Crystals that contain strontium compared by net spin moment per atom and degree of spin polarisation near the Fermi level

For this exercise we calculated the net spin moment per atom and degree of spin polarisation near the Fermi level of 10 crystals that contain strontium with r2SCAN, using GPAW 26.7.0, and collected the results in the table. The mean atomic mass in the table is not a result of the calculations. It follows from the formula alone.

<table>
<tr><th>crystal</th><th>structure</th><th>net moment per atom (μB)</th><th>mean atomic mass (u)</th><th>degree of spin polarisation (%)</th></tr>
<tr><td>SrTiRu2O6</td><td>P4/mmm</td><td>0.40</td><td>43</td><td>15.08</td></tr>
<tr><td>Sr2CrPbO6</td><td>Fm-3m</td><td>0.20</td><td>53</td><td>100.00</td></tr>
<tr><td>Sr2TiCrO6</td><td>Fm-3m</td><td>0.20</td><td>37</td><td>100.00</td></tr>
<tr><td>Sr2TaFeO6</td><td>P4/mmm</td><td>0.47</td><td>51</td><td>65.68</td></tr>
<tr><td>Sr2CrSnO6</td><td>Fm-3m</td><td>0.20</td><td>44</td><td>100.00</td></tr>
<tr><td>Sr2CrO4</td><td>I4/mmm</td><td>0.29</td><td>42</td><td>100.00</td></tr>
<tr><td>SrTiFe2O6</td><td>P4/mmm</td><td>0.88</td><td>34</td><td>11.86</td></tr>
<tr><td>SrRuO3</td><td>cubic perovskite</td><td>0.43</td><td>47</td><td>63.37</td></tr>
<tr><td>Sr2CrGeO6</td><td>Fm-3m</td><td>0.20</td><td>40</td><td>100.00</td></tr>
<tr><td>Sr2RuSnO6</td><td>P4/mmm</td><td>0.20</td><td>49</td><td>92.51</td></tr>
</table>

Among the crystals that contain chromium, 5 in number, the degree of spin polarisation near the Fermi level averages 100.00 %. The other crystals average 49.70 %. Compare the net spin moment per atom with the degree of spin polarisation near the Fermi level: where the first is larger, the second is usually lower. Compare Sr2CrO4 with Sr2RuSnO6. Although Sr2CrO4 has the larger net spin moment per atom of the two (0.29 μB against 0.20 μB), its degree of spin polarisation near the Fermi level of 100.00 % is higher than the 92.51 % of Sr2RuSnO6. Calculations of this kind do not tell us whether all of these crystals can be made, and some of them exist only on paper.